For this report, the maximum shift of a host atom, density of states near the Fermi level, outward shift of the neighbours and defect formation energy of 9 point defects in crystals that contain tin were calculated with PBEsol using the unnamed plane-wave code, and the results are collected in the following table.

```
crystal    crystal structure                                                        defect  max. shift of a host atom (Å)  DOS within 0.4 eV of the Fermi level (states/eV per atom)  mean outward shift of neighbours (Å)  defect formation energy (eV)
Zr3Sn                  Fm-3m                           Zr-on-Sn antisite, cell of 32 atoms                            0.0                                                      1.278                                   0.0                          0.31
Cu5AgSn2                Pmm2                    Sn vacancy (site 2 of 2), cell of 31 atoms                            0.1                                                      0.295                                  −0.1                          1.81
Li7Sn2                  Cmmm  Li-on-Sn antisite (next to 13 Li and 1 Sn), cell of 36 atoms                            0.1                                                      0.219                                   0.1                          2.09
CuAu5Sn6                C2/m                   Sn vacancy (next to 6 Au), cell of 35 atoms                            0.1                                                      0.403                                   0.0                          1.42
CoSn2                 I4/mcm                                  Sn vacancy, cell of 23 atoms                            0.2                                                      0.671                                   0.0                          1.56
SnC                      R3m                    Sn vacancy (site 2 of 4), cell of 31 atoms                            0.2                                                      0.123                                   0.2                          3.94
Si5Ge5SnC                 Pm              C-on-Ge antisite (site 1 of 5), cell of 24 atoms                            0.4                                                      0.182                                  −0.3                          2.09
InSnPBr                  R3m                                   P vacancy, cell of 27 atoms                            0.6                                                      0.315                                  −0.1                          0.43
Ge3Sn                   P3m1                   Ge vacancy (next to 4 Ge), cell of 35 atoms                            2.0                                                      0.196                                  −0.6                          0.97
```

In most cases, the crystals with a higher defect formation energy are the ones whose density of states near the Fermi level is lower, so the two properties tend to change in opposite directions. One exception can be seen when comparing the Sn vacancy in Cu5AgSn2 with the Ge vacancy in Ge3Sn. Although the Sn vacancy in Cu5AgSn2 has the higher defect formation energy (1.81 eV against 0.97 eV), its density of states near the Fermi level of 0.295 states/eV per atom is higher than that of the Ge vacancy in Ge3Sn, which is 0.196 states/eV per atom. The crystals the Sn vacancy in CoSn2 and the P vacancy in InSnPBr break the pattern as well, since the Sn vacancy in CoSn2 combines the higher defect formation energy of the two (1.56 eV vs. 0.43 eV) with a higher density of states near the Fermi level (0.671 states/eV per atom vs. 0.315 states/eV per atom).

The defect energies refer to neutral defects, where atoms are exchanged with the pure elements.